Computed ionisation energy, electron affinity and band gap for a set of films with (110) faces

Listed below are the ionisation energy, electron affinity and band gap of 13 films with (110) faces, each of them calculated at the LDA level with GPAW 26.7.0. Before these calculations were carried out, the crystal structures had been relaxed with a different method, r2SCAN.

| crystal | crystal structure | film | ionisation energy (eV) | electron affinity (eV) | band gap (eV) |
|---|---|---|---|---|---|
| TiCoBi(110) | half-Heusler | 10.5 Å | 4.455 | 4.25 | 0.2 |
| BAs(110) | zinc blende | 16.9 Å | 5.320 | 5.07 | 0.3 |
| InSb(110) | zinc blende | 13.9 Å | 4.586 | 4.15 | 0.4 |
| SnSeS(110) | Imma | 5.3 Å | 5.594 | 4.80 | 0.8 |
| SnPbTe2(110) | P4/mmm | 6.4 Å | 4.513 | 3.71 | 0.8 |
| InAs(110) | zinc blende | 8.6 Å | 5.019 | 4.19 | 0.8 |
| InCuSe2(110) | I-42d | 4.1 Å | 5.621 | 4.30 | 1.3 |
| SrCaTe2(110) | P4/mmm | 16.2 Å | 4.746 | 3.07 | 1.7 |
| SiGe(110) | zinc blende | 4.0 Å, H-capped | 5.004 | 2.82 | 2.2 |
| SnC(110) | zinc blende | 5.4 Å, H-capped | 4.848 | 2.62 | 2.2 |
| RbBr(110) | rock salt | 9.9 Å | 5.661 | 2.10 | 3.6 |
| SiO2(110) | rutile | 5.9 Å | 8.393 | 4.17 | 4.2 |
| RbNaF2(110) | P4/mmm | 13.2 Å | 5.872 | 1.35 | 4.5 |

Within this set, BAs(110) has the largest electron affinity, at 5.07 eV, whereas RbNaF2(110) has the smallest electron affinity, at 1.35 eV. Looking across the table, the band gap is mostly smaller where the electron affinity is larger, even if this does not hold for every pair of crystals.

The comparison between InCuSe2(110) and InSb(110) does not fit this picture. The electron affinity of InCuSe2(110) is 4.30 eV, larger than the 4.15 eV of InSb(110), but the band gap of InCuSe2(110) is larger, at 1.3 eV compared with 0.4 eV. A close match in electron affinity does not guarantee a similar band gap: InSb(110) and SiO2(110), with 4.15 eV and 4.17 eV, have a band gap of 0.4 eV and 4.2 eV respectively.